Crystals of space group I4_1/a: minimum optical phonon frequency, lattice parameter a and elastic constant C33

The table below lists 14 crystals of space group I4_1/a with their minimum optical phonon frequency, lattice parameter a and elastic constant C33. All values were calculated with PBEsol in Quantum ESPRESSO 7.5.

<table>
<tr><th>crystal</th><th>min. optical phonon at Γ (cm⁻¹)</th><th>a (Å)</th><th>C33 (GPa)</th></tr>
<tr><td>SbAsO4</td><td>-43.7</td><td>5.0301</td><td>183.2</td></tr>
<tr><td>SrWS4</td><td>20.1</td><td>6.2652</td><td>49.3</td></tr>
<tr><td>WPbO4</td><td>52.6</td><td>5.4566</td><td>95.9</td></tr>
<tr><td>BaWO4</td><td>57.8</td><td>5.6204</td><td>83.2</td></tr>
<tr><td>MoPbO4</td><td>63.6</td><td>5.4226</td><td>96.5</td></tr>
<tr><td>BaMoO4</td><td>74.1</td><td>5.5842</td><td>85.1</td></tr>
<tr><td>CaTeO4</td><td>89.8</td><td>5.2504</td><td>129.3</td></tr>
<tr><td>SrMoO4</td><td>90.5</td><td>5.3792</td><td>105.0</td></tr>
<tr><td>CaMoO4</td><td>104.2</td><td>5.2015</td><td>125.5</td></tr>
<tr><td>InAsO4</td><td>120.7</td><td>4.8402</td><td>165.8</td></tr>
<tr><td>HfGeO4</td><td>140.7</td><td>4.8528</td><td>344.6</td></tr>
<tr><td>CaSeO4</td><td>143.4</td><td>5.0340</td><td>117.0</td></tr>
<tr><td>ZrGeO4</td><td>159.8</td><td>4.8628</td><td>322.7</td></tr>
<tr><td>ZrSiO4</td><td>196.8</td><td>4.7356</td><td>340.4</td></tr>
</table>

ZrSiO4 comes out on top in minimum optical phonon frequency, at 196.8 cm⁻¹, while SbAsO4 sits at the bottom with -43.7 cm⁻¹. On the whole, a larger lattice parameter a goes with a lower minimum optical phonon frequency in this table. Expect some exceptions.

Compare BaMoO4 with SbAsO4: BaMoO4 has a larger lattice parameter a (5.5842 Å versus 5.0301 Å), and still its minimum optical phonon frequency of 74.1 cm⁻¹ is higher than the -43.7 cm⁻¹ of SbAsO4. Compare SbAsO4 and CaSeO4. Their lattice parameter a is close (5.0301 Å versus 5.0340 Å), while their minimum optical phonon frequency is not (-43.7 cm⁻¹ versus 143.4 cm⁻¹). In the table below, a negative phonon frequency stands for an imaginary one. An imaginary frequency means the structure is not stable in this form.